The table collects calculated band gaps for 11 crystals that contain zinc. The method was SCAN, and the program VASP. All structures had first been relaxed with PBEsol, and the calculations were then done on them. The column for mean atomic mass is included for comparison. It is fixed by the formula rather than obtained from the calculations.

| crystal | structure | mean atomic mass (u) | band gap (eV) |
|---|---|---|---|
| ZnCu | CsCl type | 64 | 0.00 |
| LaMnZn2 | P4/mmm | 81 | 0.00 |
| LaZn2 | Imma | 90 | 0.00 |
| MnZnO2 | Cm | 38 | 0.00 |
| ZnCoO2 | Cm | 39 | 0.26 |
| Lu2ZnO4 | I4/mmm | 68 | 0.92 |
| MgZn7O8 | Pm | 38 | 1.41 |
| MgZnCdO3 | C2/m | 42 | 1.49 |
| MgZn3Te4 | Cm | 91 | 1.70 |
| Zn2GeSnO6 | C2/m | 42 | 1.97 |
| Cs2ZnS2O6 | R-3m | 45 | 4.58 |

Ordering the crystals by band gap does not bring any evident order to their mean atomic mass.